For 10 films with (001) faces, the work function and density of states near the Fermi level were calculated in GPAW 26.7.0 with r2SCAN. The results are tabulated here. Before these calculations, each structure was relaxed with PBEsol.

```
crystal       crystal structure    film  work function (eV)  DOS within 0.2 eV of the Fermi level (states/eV per atom)
AlPt(001)                 P2_13   4.9 Å                4.71                                                      0.491
TiSi2(001)                 Cmcm   8.9 Å                4.56                                                      0.309
Si(001)                I4_1/amd  16.5 Å                4.38                                                      0.340
MgAl2Cu(001)               Cmcm  14.1 Å                4.34                                                      0.344
PdSn4(001)                 Ccce   6.4 Å                4.24                                                      0.442
NbGe2(001)               I4/mmm  17.0 Å                4.22                                                      0.296
NbC(001)              rock salt  11.1 Å                3.62                                                      0.333
TaC(001)              rock salt  13.3 Å                3.51                                                      0.261
Li(001)                     fcc   8.6 Å                3.10                                                      0.482
YSe(001)              rock salt   8.5 Å                2.42                                                      0.353
```

TaC(001) sits at the bottom in density of states near the Fermi level with 0.261 states/eV per atom. AlPt(001) sits at the top with 0.491 states/eV per atom. The work function and the density of states near the Fermi level show no consistent connection here. For PdSn4(001) and NbGe2(001) the work function agrees closely (4.24 eV, 4.22 eV), while the density of states near the Fermi level differs clearly (0.442 states/eV per atom, 0.296 states/eV per atom).